# Crystals that contain molybdenum: Debye temperature, shear modulus and formation energy

The numbers in this table are calculated, not measured: Debye temperature, shear modulus and formation energy for 14 crystals that contain molybdenum, from PET-OMat-S runs in UPET 0.3.1.

```
crystal       structure  elastic Debye temperature (K)  shear modulus (GPa)  formation energy (eV/atom)
CrMoSb4              P2                         249.39                   35                      0.1625
Ru5Mo3              R32                         298.01                   52                      0.1333
Ti3Al2Mo3           R32                         413.46                   62                     -0.2727
HfFe2MoSb2          R3m                         340.46                   70                     -0.2488
Nb2PtIrW2Mo2         P1                         338.10                   95                     -0.1748
Mo2SiGe3             Pm                         463.63                   96                     -0.1644
Ni5IrWMo           Amm2                         396.45                   97                     -0.1013
NbW2Mo             Pmmm                         353.91                  102                     -0.0621
TaVMo8Si3Ge3         C2                         467.66                  109                     -0.2898
TiMoHN              R3m                         646.15                  118                     -0.7361
VMo7C4             P3m1                         563.07                  133                     -0.1871
W4MoN5            P-6m2                         465.99                  134                     -0.2515
CrMo3N4           P-3m1                         736.98                  192                     -0.4997
W3Mo5N8            P3m1                         642.65                  207                     -0.4168
```

Formation energy and Debye temperature tend to move in opposite directions here: where the formation energy is higher, the Debye temperature is mostly lower. Not every pair follows it. For Mo2SiGe3 the formation energy is -0.1644 eV/atom and for HfFe2MoSb2 it is -0.2488 eV/atom, but the Debye temperature of Mo2SiGe3 (463.63 K) is higher than that of HfFe2MoSb2 (340.46 K). The 4 crystals that contain nitrogen have a mean formation energy of -0.4760 eV/atom. For the others the mean is -0.1205 eV/atom. CrMoSb4 comes out with the highest formation energy, 0.1625 eV/atom. The lowest formation energy belongs to TiMoHN, at -0.7361 eV/atom.